Results for crystals that contain tantalum: elastic constant C11 and formation energy

This table gathers calculated values of the elastic constant C11 and formation energy for 6 crystals that contain tantalum. All of them come from PBEsol calculations run in VASP.

```json
[
  {"crystal": "LiTaO3", "structure": "P4/mbm", "C11 (GPa)": 255, "formation energy (eV/atom)": -2.701},
  {"crystal": "RbLiTa2O6", "structure": "Fm-3m", "C11 (GPa)": 454, "formation energy (eV/atom)": -2.653},
  {"crystal": "Zr2TaC3", "structure": "I4/mmm", "C11 (GPa)": 521, "formation energy (eV/atom)": -0.860},
  {"crystal": "TaAlCuPt", "structure": "F-43m", "C11 (GPa)": 220, "formation energy (eV/atom)": -0.409},
  {"crystal": "TaMo2", "structure": "I4/mmm", "C11 (GPa)": 457, "formation energy (eV/atom)": -0.170},
  {"crystal": "Ta2Nb3", "structure": "R-3m", "C11 (GPa)": 260, "formation energy (eV/atom)": -0.008}
]
```

Sorting the table by formation energy does not bring the elastic constant C11 into any recognisable order. The highest formation energy in this set belongs to Ta2Nb3 (-0.008 eV/atom), and the lowest formation energy belongs to LiTaO3 (-2.701 eV/atom).